Crystals of two elements: refractive index and basal-plane thermal expansion coefficient at 300 K

For 13 crystals of two elements I computed the refractive index and basal-plane thermal expansion coefficient at 300 K with PBEsol in Quantum ESPRESSO, and the results are collected in the table below.

| crystal | structure | long-wavelength refractive index | basal-plane thermal expansion coefficient at 300 K (×10⁻⁶/K) |
|---|---|---|---|
| BeF2 | P3_121 | 1.348 | 33.39 |
| MgF2 | rutile | 1.426 | 8.08 |
| GaF3 | R-3c | 1.531 | 29.41 |
| SiO2 | P3_221 | 1.580 | 14.30 |
| SiO2 | rutile | 1.865 | 5.43 |
| BaO2 | I4/mmm | 1.914 | 37.56 |
| GeO2 | rutile | 2.102 | 6.91 |
| AlN | wurtzite | 2.129 | 3.18 |
| BN | wurtzite | 2.139 | 1.66 |
| SiC | P6_3mc | 2.680 | 2.23 |
| Al4C3 | R-3m | 2.847 | 5.28 |
| AlP | wurtzite | 2.896 | 2.74 |
| AlAs | wurtzite | 3.097 | 3.63 |

The refractive index and the basal-plane thermal expansion coefficient at 300 K broadly run against each other here: where the first is higher, the second is usually smaller. One pair that goes against the trend is BaO2 and MgF2. The refractive index is 1.914 for BaO2 and 1.426 for MgF2, while the basal-plane thermal expansion coefficient at 300 K is 37.56 ×10⁻⁶/K and 8.08 ×10⁻⁶/K, so the basal-plane thermal expansion coefficient at 300 K of BaO2 is larger despite its higher refractive index. AlAs and BN also go against the trend: AlAs has the higher refractive index (3.097 against 2.139), yet its basal-plane thermal expansion coefficient at 300 K is larger, at 3.63 ×10⁻⁶/K compared with 1.66 ×10⁻⁶/K for BN. The mean basal-plane thermal expansion coefficient at 300 K is 23.63 ×10⁻⁶/K over the 3 crystals that contain fluorine and 8.29 ×10⁻⁶/K over the others.